## Calculated mean nearest-neighbour distance and longitudinal speed of sound for elemental crystals

Using GPAW 26.7.0 with WC, the mean nearest-neighbour distance and longitudinal speed of sound of 9 elemental crystals were calculated, and they are listed in the following table.

```
crystal        mean nearest-neighbour distance (Å)  longitudinal speed of sound (km/s)
C (diamond)                                  1.540                               18.03
Si (diamond)                                 2.355                                8.71
Si (P6_3/mmc)                                2.350                                8.68
Ir (fcc)                                     2.714                                5.55
Nb (bcc)                                     2.834                                4.98
Ge (diamond)                                 2.463                                4.97
Pd (fcc)                                     2.750                                4.79
Ta (bcc)                                     2.849                                4.22
Hf (fcc)                                     3.133                                3.56
```

Crystals with a higher longitudinal speed of sound mostly have a smaller mean nearest-neighbour distance. The tendency does not hold for Si (diamond) and Si (P6_3/mmc). Although the longitudinal speed of sound of Si (diamond) is higher (8.71 km/s against 8.68 km/s), its mean nearest-neighbour distance is larger (2.355 Å against 2.350 Å). The longitudinal speed of sound ranges from 3.56 km/s for Hf to 18.03 km/s for C.